The table below lists the maximum zone-centre phonon frequency without LO shift, bulk modulus and minimum optical phonon frequency of 11 crystals of space group Cm, all calculated with PET-OMAD-S in UPET 0.3.1.

| crystal | max. phonon at Γ, no LO shift (cm⁻¹) | bulk modulus (GPa) | min. optical phonon at Γ (cm⁻¹) |
|---|---|---|---|
| MgCd6Te6Se | 255.0 | 40.1 | 28 |
| Ga2In2SbAs3 | 245.4 | 53.0 | 35 |
| LaY3Pt4Bi4 | 173.8 | 90.3 | 56 |
| Pt2Sn2SeS7 | 327.7 | 41.5 | 66 |
| Ga6AsP5 | 367.3 | 75.5 | 66 |
| Pt3W2Ge | 246.9 | 269.9 | 72 |
| ZnAlRe2Mo2 | 350.2 | 217.8 | 95 |
| YGaInN3 | 617.8 | 138.3 | 105 |
| SiGeSnN4 | 820.7 | 230.8 | 108 |
| ScGa5N6 | 690.4 | 170.7 | 123 |
| ZrHfTi2Si8 | 445.3 | 131.0 | 125 |

ZrHfTi2Si8 gave the highest minimum optical phonon frequency of all the crystals listed (125 cm⁻¹), and MgCd6Te6Se gave the lowest minimum optical phonon frequency (28 cm⁻¹). A higher minimum optical phonon frequency tended to go with a higher maximum zone-centre phonon frequency without LO shift in this set. Comparing LaY3Pt4Bi4 with MgCd6Te6Se went against the tendency: the minimum optical phonon frequency of LaY3Pt4Bi4 was higher (56 cm⁻¹ against 28 cm⁻¹), yet its maximum zone-centre phonon frequency without LO shift was lower (173.8 cm⁻¹ against 255.0 cm⁻¹). We compared the 3 crystals that contain nitrogen with the rest: their mean minimum optical phonon frequency was 112 cm⁻¹, compared with 68 cm⁻¹ for the others.